Selected crystals of space group R-3m that contain tellurium and their calculated density, mean nearest-neighbour distance and minimum direct gap

For 10 crystals of space group R-3m that contain tellurium, the density, mean nearest-neighbour distance and minimum direct gap given here were obtained from calculations with r2SCAN, performed in the unnamed plane-wave code. The mean atomic mass follows from the formula of each compound and is included for reference, not as a calculated result.

| crystal | density (g/cm³) | mean nearest-neighbour distance (Å) | mean atomic mass (u) | minimum direct gap (eV) |
|---|---|---|---|---|
| LiBiTe2 | 6.535 | 3.084 | 117.78 | 1.469 |
| Ge8Te4SeS3 | 5.620 | 2.812 | 79.16 | 0.239 |
| Mg4CdTe4Se | 5.194 | 2.929 | 79.90 | 0.950 |
| NaSbTe2 | 5.222 | 3.131 | 99.99 | 1.271 |
| KBiTe2 | 5.611 | 3.262 | 125.82 | 1.632 |
| Pb8Te4SeS3 | 7.869 | 3.086 | 146.45 | 0.870 |
| Ge4TeS3 | 5.011 | 2.750 | 64.29 | 0.158 |
| NaBiTe2 | 6.125 | 3.183 | 121.79 | 1.668 |
| GeSnTe2 | 6.309 | 3.052 | 111.63 | 0.282 |
| GePb4Te5 | 7.708 | 3.194 | 153.94 | 0.889 |

Of all the entries, NaBiTe2 shows the largest minimum direct gap (1.668 eV), while Ge4TeS3 shows the smallest minimum direct gap (0.158 eV). In general, the mean nearest-neighbour distance tends to be larger where the minimum direct gap is larger. LiBiTe2 and GePb4Te5 do not follow the tendency. The minimum direct gap is 1.469 eV for LiBiTe2 and 0.889 eV for GePb4Te5, so larger for LiBiTe2, while the mean nearest-neighbour distance of LiBiTe2 (3.084 Å) is smaller than that of GePb4Te5 (3.194 Å). On average, the minimum direct gap is 1.590 eV for the 3 crystals that contain bismuth and 0.666 eV for the others.